### Elastic constant C12, shear modulus and lattice parameter c of crystals of space group P-31m that contain oxygen

This entry covers 8 crystals of space group P-31m that contain oxygen. Their elastic constant C12, shear modulus and lattice parameter c come from SevenNet-0 calculations run in SevenNet.

```
crystal,C12 (GPa),shear modulus (GPa),c (Å)
ZrGe2O6,145.01,100.22,4.6204
NiAs2O6,139.14,65.25,4.5420
NiSb2O6,134.16,56.98,4.5263
NiP2O6,124.58,85.11,4.5736
PbSb2O6,93.37,40.37,5.4825
Cu5Pb2O6,93.01,10.56,6.0813
PbAs2O6,91.39,48.53,5.5801
Sn6O,62.37,9.46,5.4655
```

Crystals with a higher shear modulus mostly have a higher elastic constant C12 as well. It does not hold for NiP2O6 and NiAs2O6. Here the crystal with the higher shear modulus, NiP2O6 (85.11 GPa against 65.25 GPa), is also the one whose elastic constant C12 is lower (124.58 GPa against 139.14 GPa).